Crystals that contain palladium: calculated mean nearest-neighbour distance, minimum optical phonon frequency and shear modulus

The following table reports calculated mean nearest-neighbour distance, minimum optical phonon frequency and shear modulus for 7 crystals that contain palladium, obtained with EAM in LAMMPS.

| crystal | mean nearest-neighbour distance (Å) | min. optical phonon at Γ (cm⁻¹) | shear modulus (GPa) |
|---|---|---|---|
| Co5Pd (P-6m2) | 2.5062 | 58.80 | 57.98 |
| CoNi2Pd (P3m1) | 2.5163 | 70.30 | 55.54 |
| Fe4Co3Pd (P4/mmm) | 2.4581 | 82.01 | 65.57 |
| Co4NiPd3 (Amm2) | 2.5399 | 98.75 | 52.61 |
| NiPd (P4/nmm) | 2.5518 | 105.21 | 51.32 |
| CoNi2Pd (Pmm2) | 2.5403 | 105.33 | 53.24 |
| Ni2AuPd (I-4m2) | 2.6627 | 125.88 | 36.05 |

The largest mean nearest-neighbour distance in the table belongs to Ni2AuPd (2.6627 Å) and the smallest mean nearest-neighbour distance to Fe4Co3Pd (2.4581 Å). For the majority of entries, a crystal whose mean nearest-neighbour distance is larger than that of another has a lower shear modulus. This trend is not without exceptions. CoNi2Pd (Pmm2) has a larger mean nearest-neighbour distance than Co4NiPd3 (2.5403 Å against 2.5399 Å), yet its shear modulus is higher (53.24 GPa against 52.61 GPa).